### The defect formation energy, outward shift of the neighbours and maximum shift of a host atom of point defects in crystals that contain niobium

What follows is a table of 7 point defects in crystals that contain niobium with their defect formation energy, outward shift of the neighbours and maximum shift of a host atom, each value calculated with SevenNet-0 in SevenNet.

```
crystal	crystal structure	defect	defect formation energy (eV)	mean outward shift of neighbours (Å)	max. shift of a host atom (Å)
NbP	I4_1md	Nb vacancy, +1% biaxial strain in the (001) plane, cell of 35 atoms	0.31	-0.04	0.047
NbRu3	Cu3Au type	Nb-on-Ru antisite, cell of 32 atoms	0.54	0.04	0.138
Nb15In	Pm-3m	Nb vacancy (site 2 of 4), cell of 31 atoms	2.55	-0.06	0.080
Nb3Os	Pm-3n	Nb vacancy, cell of 31 atoms	2.60	-0.03	0.197
Sr2NbRuO6	I4/m	O vacancy (6-fold site), cell of 29 atoms	4.39	0.05	0.173
Ti3NbO8	P2/m	O vacancy (site 3 of 4), cell of 23 atoms	4.92	0.24	0.252
NbO	Pm-3m	O vacancy, cell of 23 atoms	6.01	-0.24	0.245
```

Of all the crystals in the table, the O vacancy in Ti3NbO8 has the largest maximum shift of a host atom, at 0.252 Å, while the Nb vacancy in NbP has the smallest, at 0.047 Å. The defect formation energy follows the maximum shift of a host atom fairly well, in the sense that crystals whose maximum shift of a host atom is larger mostly have a higher defect formation energy too. Not every pair fits, though. The Nb-on-Ru antisite in NbRu3 has a maximum shift of a host atom of 0.138 Å and the Nb vacancy in Nb15In one of 0.080 Å, so the Nb-on-Ru antisite in NbRu3 is the one with the larger maximum shift of a host atom, and still its defect formation energy of 0.54 eV is lower than the 2.55 eV of the Nb vacancy in Nb15In. Among the crystals that contain oxygen, of which there are 3, the mean maximum shift of a host atom comes to 0.223 Å. The other crystals have a mean of 0.116 Å. These are neutral defects, and their energies assume the atoms are exchanged with the pure elements.